The numbers below are calculated, not measured. They give onset of strong absorption, reflectance at 589 nm and median optical transition energy for 7 crystals of four elements, from r2SCAN (shifted to the DD-PBE0 gap) runs in VASP.

```
crystal    structure  onset of absorption above 10 per μm (eV)  reflectance at 589 nm (%)  median optical transition energy (eV)
SrCaSn2O6     P4/mmm                                     5.881                          9                                  11.18
ZrSnPb2O6     P4/mmm                                     4.423                         17                                   7.13
SrCaZr2O6     P4/mmm                                     6.218                         11                                  10.24
ZrGe2SnO6     P4/mmm                                     3.519                         21                                   5.54
Sr2ZrSnO6     P4/mmm                                     6.464                         10                                  11.02
Zn4SiGeO8        I-4                                     5.884                          7                                  13.64
BaTi2PbO6       P4mm                                     4.246                         18                                   7.61
```

The highest reflectance at 589 nm in the table belongs to ZrGe2SnO6 (21 %). The lowest belongs to Zn4SiGeO8 (7 %). There is a rough inverse trend. A higher median optical transition energy mostly comes with a lower reflectance at 589 nm. Compare BaTi2PbO6 with ZrSnPb2O6. BaTi2PbO6 has a higher median optical transition energy (7.61 eV against 7.13 eV). Its reflectance at 589 nm, though, is higher: 18 % against 17 %. The 3 crystals that contain strontium have a mean reflectance at 589 nm of 10 %. The others average 16 %. Calculations like these cannot show that every crystal here can be made. Some of them are only known on paper.